Crystals of space group P3m1: net spin moments per atom

We calculate the net spin moments per atom of 10 crystals of space group P3m1. We use HSE06 and run the calculations in VASP. The table below shows the results. The crystal structures come from an earlier relaxation with PBE+D3(BJ). The mean atomic mass is not a calculated result. It follows from the formula alone.

```
crystal,net moment per atom (μB),mean atomic mass (u)
Ti2VSe2S4,0.119,48.10
VSnSeS3,0.171,57.47
ZrV2Se5S,0.227,68.89
Hf2VSe3S3,0.111,82.33
V2Se3S,0.333,61.81
YMoSe3,0.390,84.35
VSn2Se3S3,0.111,69.05
HfVSe3S,0.168,83.07
TiVSeS3,0.167,45.66
VSnS4,0.167,49.65
```

In this table the mean atomic mass and the net spin moment per atom show no clear relation. The mean atomic mass of ZrV2Se5S is 68.89 u. The mean atomic mass of VSn2Se3S3 is 69.05 u, nearly the same. Yet the net spin moment per atom is 0.227 μB for ZrV2Se5S and 0.111 μB for VSn2Se3S3.